Density of states near the Fermi level and defect formation energy of point defects in crystals that contain silicon

The table below lists density of states near the Fermi level and defect formation energy for 11 point defects in crystals that contain silicon, all calculated with PBE in Quantum ESPRESSO.

| crystal | crystal structure | defect | DOS within 0.4 eV of the Fermi level (states/eV per atom) | defect formation energy (eV) |
|---|---|---|---|---|
| ZrTi3Si4 | Pm | Zr-on-Ti antisite (site 2 of 3), cell of 32 atoms | 0.40 | -0.100 |
| SrAl2Si2 | P-3m1 | N interstitial, cell of 46 atoms | 0.18 | -0.076 |
| WSiGe | I4mm | Ge-on-Si antisite, −1% biaxial strain in the (001) plane, cell of 27 atoms | 0.22 | 0.632 |
| TiMoSi2 | Pmn2_1 | Mo-on-Ti antisite, cell of 32 atoms | 0.60 | 0.981 |
| Mo3Si | Pm-3n | Mo vacancy, cell of 31 atoms | 0.54 | 1.823 |
| NiPtSi | I-4m2 | Si-on-Ni antisite, cell of 24 atoms | 0.50 | 1.913 |
| BaPtSi | P2_13 | Si-on-Pt antisite, cell of 24 atoms | 0.36 | 2.062 |
| MoSi2 | Fmmm | Mo vacancy, +0.75% biaxial strain in the (110) plane, cell of 26 atoms | 0.15 | 2.347 |
| HfCo2Si2 | I4/mmm | Hf vacancy, −1.5% biaxial strain in the (001) plane, cell of 24 atoms | 0.55 | 3.736 |
| ZrTa2Si6 | C222 | Zr vacancy, cell of 35 atoms | 0.29 | 3.925 |
| WSiC2 | P6_3mc | W interstitial, cell of 33 atoms | 0.39 | 4.748 |

Of all entries, the Mo-on-Ti antisite in TiMoSi2 shows the highest density of states near the Fermi level, 0.60 states/eV per atom, and the Mo vacancy in MoSi2 the lowest, 0.15 states/eV per atom. Comparing defect formation energy with density of states near the Fermi level across the table, I don't see a clear pattern. For these defects, the charge is neutral and the reference for exchanged atoms is the pure elements.